**The formation energy, mean nearest-neighbour distance and density of crystals that contain nitrogen**

Calculations with VASP at the r2SCAN level furnish the formation energy, mean nearest-neighbour distance and density of the 10 crystals that contain nitrogen collected in the following table. It should be borne in mind that the mean atomic mass follows from the formula rather than from the calculations.

| crystal | formation energy (eV/atom) | mean nearest-neighbour distance (Å) | density (g/cm³) | mean atomic mass (u) |
|---|---|---|---|---|
| AlB4P4N (R3m) | −0.6539 | 1.883 | 2.985 | 21 |
| Sc5InN6 (Cm) | −1.7375 | 2.148 | 4.280 | 35 |
| ZrV5CN5 (P3m1) | −1.1202 | 2.067 | 6.455 | 36 |
| ZrTiVN3 (P-3m1) | −1.6574 | 2.140 | 6.375 | 39 |
| ZrAlMoN3 (I4mm) | −1.1558 | 2.064 | 6.910 | 43 |
| Ga6AsN5 (P31m) | −0.4847 | 1.996 | 6.031 | 47 |
| Zr3CN2 (P6_3/mmc) | −1.5887 | 2.299 | 6.994 | 52 |
| In6PN5 (P3m1) | −0.0754 | 2.197 | 6.407 | 66 |
| WMoN2 (P-6) | −0.2103 | 2.031 | 11.710 | 77 |
| Gd2BiN (P4/nmm) | −1.4499 | 2.521 | 9.236 | 134 |

The density and the mean atomic mass broadly rise together: where the one is higher, the other is usually higher as well. The tendency does not hold for ZrV5CN5 and Ga6AsN5. Although the density of ZrV5CN5 is higher (6.455 g/cm³ as against 6.031 g/cm³), its mean atomic mass of 36 u is lower than the 47 u of Ga6AsN5. The atoms of Ga6AsN5 take up more room than those of ZrV5CN5, at 12.924 Å³ per atom against 9.175 Å³. That is why Ga6AsN5 is the less dense of the two, even though its atoms are heavier on average. A similar departure is seen for ZrAlMoN3 relative to In6PN5: with a density of 6.910 g/cm³ against 6.407 g/cm³, ZrAlMoN3 has the higher value, and yet its mean atomic mass is lower, 43 u compared with 66 u for In6PN5. With a volume per atom of 17.060 Å³, against 10.261 Å³ for ZrAlMoN3, In6PN5 is the less dense crystal, and this difference accounts for the result despite the heavier atoms of In6PN5. The extremes of density are found in WMoN2 (11.710 g/cm³) and AlB4P4N (2.985 g/cm³).